### Calculated elastic constant C44, volume per atom and Debye temperature for crystals of space group P3m1

I ran PBEsol calculations in the unnamed code for 13 crystals of space group P3m1. The table gives their elastic constant C44, volume per atom and Debye temperature.

| crystal | C44 (GPa) | volume per atom (Å³) | elastic Debye temperature (K) |
|---|---|---|---|
| Zn3Te2Se | 22.0 | 26.029 | 237.1 |
| Mg6Se5S | 14.1 | 25.524 | 249.5 |
| TiCuAg2 | 31.6 | 15.373 | 254.1 |
| Ge11Sn | 34.4 | 23.760 | 317.0 |
| TiAl2Pt | 53.6 | 15.506 | 345.9 |
| GaAlAs2 | 32.3 | 22.749 | 348.6 |
| CoNi2W2Si4 | 111.2 | 13.795 | 409.3 |
| HfWN | 129.4 | 13.393 | 416.0 |
| NbGaN2 | 39.1 | 12.359 | 445.6 |
| Al2Ga4P3N3 | 53.4 | 15.140 | 510.8 |
| TaMoCS | 212.8 | 12.576 | 567.9 |
| HfNbMo2N4 | 114.1 | 10.357 | 575.0 |
| GaAlN2 | 98.6 | 10.926 | 726.3 |

Debye temperature and volume per atom mostly move in opposite directions. Where the Debye temperature is higher, the volume per atom is usually smaller. Against this, GaAlAs2 has a higher Debye temperature than TiCuAg2 (348.6 K against 254.1 K). Its volume per atom, 22.749 Å³, is larger than that of TiCuAg2, 15.373 Å³. Another exception is Al2Ga4P3N3 compared with HfWN. Al2Ga4P3N3 has the higher Debye temperature, at 510.8 K against 416.0 K. Its volume per atom is nonetheless larger, at 15.140 Å³ against 13.393 Å³ for HfWN. The volume per atom ranges from 10.357 Å³ for HfNbMo2N4 to 26.029 Å³ for Zn3Te2Se.